## Results for crystals that contain gallium: mean nearest-neighbour distance and formation energy

For 20 crystals that contain gallium, we calculated the mean nearest-neighbour distance and formation energy with PET-OMAD-S, using UPET 0.3.1. The results are collected in the following table.

\begin{tabular}{lrrr}
\hline
crystal & structure & mean nearest-neighbour distance (Å) & formation energy (eV/atom) \\
\hline
Sc4GaN5 & C2/m & 2.20 & -1.687 \\
Sc2Al3Ga3N8 & Pm & 1.93 & -1.179 \\
Hf3GaN2 & Immm & 2.26 & -1.130 \\
CaGa2Se4 & I-4 & 2.48 & -0.941 \\
CaLi3GaTe4 & P-43m & 2.73 & -0.728 \\
ScGaInN3 & P2\_1/m & 2.18 & -0.658 \\
ScVGaAs & Pmn2\_1 & 2.55 & -0.530 \\
GaRu2P & P2\_1 & 2.33 & -0.491 \\
Ga8As7P & Pm & 2.43 & -0.320 \\
Ta3Nb3GaPt & R-3 & 2.62 & -0.317 \\
AlGaIn3As3P2 & Cm & 2.47 & -0.272 \\
Li2AlGa2As & P3m1 & 2.63 & -0.272 \\
Al2GaSb2P & Cm & 2.46 & -0.223 \\
AlGaB2P4 & P3m1 & 2.08 & -0.187 \\
Al3GaP2N2 & I4/mmm & 2.29 & -0.136 \\
Al5GaSb6 & Pm & 2.66 & -0.117 \\
Ga2SbN & P3m1 & 2.25 & -0.116 \\
Ga3In2AuSb6 & P3m1 & 2.68 & -0.024 \\
GaInBAs3 & P3m1 & 2.30 & 0.080 \\
Ga3In2Sb3N8 & Pm & 2.00 & 0.092 \\
\hline
\end{tabular}

- Knowing the mean nearest-neighbour distance of a crystal here does not tell you much about its formation energy.
- Compare Hf3GaN2 and Al3GaP2N2: with a mean nearest-neighbour distance of 2.26 Å and 2.29 Å, they are very close, yet the formation energy is -1.130 eV/atom for one and -0.136 eV/atom for the other.
- Of all crystals here, Sc2Al3Ga3N8 comes out with the smallest mean nearest-neighbour distance, 1.93 Å. At the other end is CaLi3GaTe4, with 2.73 Å.